Computed ionisation energy, mean nearest-neighbour distance and band gap: films that contain germanium

For 11 films that contain germanium, ionisation energy, mean nearest-neighbour distance and band gap were calculated with PBE in VASP and are tabulated below.

| crystal | crystal structure | film | ionisation energy (eV) | mean nearest-neighbour distance (Å) | band gap (eV) |
|---|---|---|---|---|---|
| Zn3Si2GeN6(10-10) | P31m | 14.0 Å | 5.0 | 1.798 | 0.435 |
| Ge2SnTe2Se(11-20) | P3m1 | 8.4 Å | 4.8 | 2.744 | 0.718 |
| Si3GeSnC3(11-20) | P3m1 | 3.4 Å | 4.8 | 1.885 | 0.738 |
| Sr3Cd3Ge3Te8S4(100) | – | 13 Å, S at the surface | 5.3 | 2.653 | 0.795 |
| Si4GeC(010) | Cm | 3.6 Å | 5.1 | 1.989 | 0.848 |
| GeSnTeSe(11-20) | R3m | 4.2 Å | 4.9 | 2.703 | 0.997 |
| Si2GeSnC2(010) | Cm | 3.5 Å | 5.0 | 1.937 | 1.297 |
| ZnGeN2(010) | Pna2_1 | 9.7 Å | 6.0 | 1.881 | 1.518 |
| TiGeO4(010) | Cmmm | 6.5 Å | 7.8 | 1.858 | 1.786 |
| Al4GeO8(001) | C2/m | 22.9 Å | 6.6 | 1.805 | 1.948 |
| MgGeN2(010) | Pna2_1 | 13.3 Å | 5.5 | 1.902 | 2.113 |

- A higher ionisation energy mostly goes with a larger band gap.
- One case against the tendency is Sr3Cd3Ge3Te8S4(100) versus Si2GeSnC2(010): ionisation energy 5.3 eV against 5.0 eV, but band gap 0.795 eV against 1.297 eV, so the band gap of Sr3Cd3Ge3Te8S4(100) is smaller.
- For the 4 entries that contain silicon, the mean band gap comes to 0.830 eV, compared with 1.411 eV for the rest.